Below are 16 films that contain phosphorus with their surface energy and band gap, all computed at the PBEsol level using VASP.

| crystal | crystal structure | film | surface energy (J/m²) | band gap (eV) |
|---|---|---|---|---|
| NbP(110) | I4_1md | 5.9 Å | 2.49 | 0.000 |
| InBP2(11-20) | P3m1 | 5.4 Å | 0.34 | 0.000 |
| ZrRuP(010) | Pnma | 3.9 Å | 2.46 | 0.000 |
| AlIn2SbP2(11-20) | P-3m1 | 5.7 Å | 0.68 | 0.000 |
| BaRh2AsP(100) | I4mm | 5.9 Å | 1.21 | 0.000 |
| ZnPbPN(11-20) | P3m1 | 5.7 Å | 0.70 | 0.000 |
| In2SbP(11-20) | R3m | 6.5 Å | 0.51 | 0.265 |
| In3Sb2P(11-20) | P3m1 | 6.7 Å | 0.47 | 0.301 |
| Sr2ZnAsP(100) | Cmc2_1 | 8.4 Å | 0.91 | 0.605 |
| Al3P2N(11-20) | P3m1 | 5.4 Å | 0.80 | 0.717 |
| NaZnP(100) | P4/nmm | 12.0 Å | 0.59 | 0.753 |
| Al3As2P(010) | Cc | 17.9 Å | 0.90 | 0.870 |
| Al2AsP(11-20) | R3m | 17.8 Å | 0.88 | 0.899 |
| Al2In2PN3(010) | Cm | 7.0 Å | 1.03 | 1.064 |
| AlP(110) | zinc blende | 11.6 Å | 0.99 | 1.133 |
| TaPO5(100) | P4/nmm | 9.7 Å | 1.41 | 2.482 |

Of all entries, NbP(110) has the highest surface energy, at 2.49 J/m², and InBP2(11-20) the lowest, at 0.34 J/m². Comparing surface energy with band gap across the table reveals no clear pattern. The 5 crystals that contain indium have a mean surface energy of 0.61 J/m², the others 1.21 J/m².